### Bulk modulus and elastic constant C33 of crystals of space group R3m

Listed below are 17 crystals of space group R3m. Their bulk modulus and elastic constant C33 were calculated in UPET with PET-OMAD-S. The mean atomic mass is not a calculated result. It follows from the formula. Some of these crystals exist only on paper, and calculations of this kind cannot tell whether they can be made.

| crystal | bulk modulus (GPa) | mean atomic mass (u) | C33 (GPa) |
|---|---|---|---|
| Hg2TeS | 46.2 | 140.21 | 81.13 |
| Zn3Cd2Te3Se2 | 48.6 | 96.17 | 87.53 |
| GaCdSbSe | 48.4 | 95.72 | 90.18 |
| Mg2BeCd2Te5 | 39.8 | 92.04 | 74.32 |
| InBSbAs | 67.4 | 80.58 | 158.12 |
| Cd2PCl | 32.8 | 72.81 | 34.92 |
| GaInAsP | 62.9 | 72.61 | 127.71 |
| InCdPS | 60.4 | 72.57 | 107.87 |
| Hf2TiMoN4 | 248.2 | 69.60 | 347.26 |
| Al5Sb4P | 54.9 | 65.29 | 107.87 |
| Si5Ge2Sn3 | 62.7 | 64.18 | 117.08 |
| Zn3Cd2SeS4 | 65.2 | 62.82 | 123.99 |
| Ga2In5N7 | 139.5 | 57.97 | 274.51 |
| Al2CuAg | 100.6 | 56.34 | 191.57 |
| AlCdPS | 71.5 | 50.61 | 137.37 |
| Rb2IBrO6 | 20.4 | 47.37 | 28.22 |
| Al8AsP7 | 80.9 | 31.72 | 154.46 |

Hf2TiMoN4 tops the table in elastic constant C33 with 347.26 GPa, and Rb2IBrO6 comes last with 28.22 GPa. Bulk modulus and elastic constant C33 tend to rise together in this table. For Zn3Cd2Te3Se2 the bulk modulus is higher than for GaCdSbSe (48.6 GPa, 48.4 GPa), but the elastic constant C33 is lower (87.53 GPa, 90.18 GPa).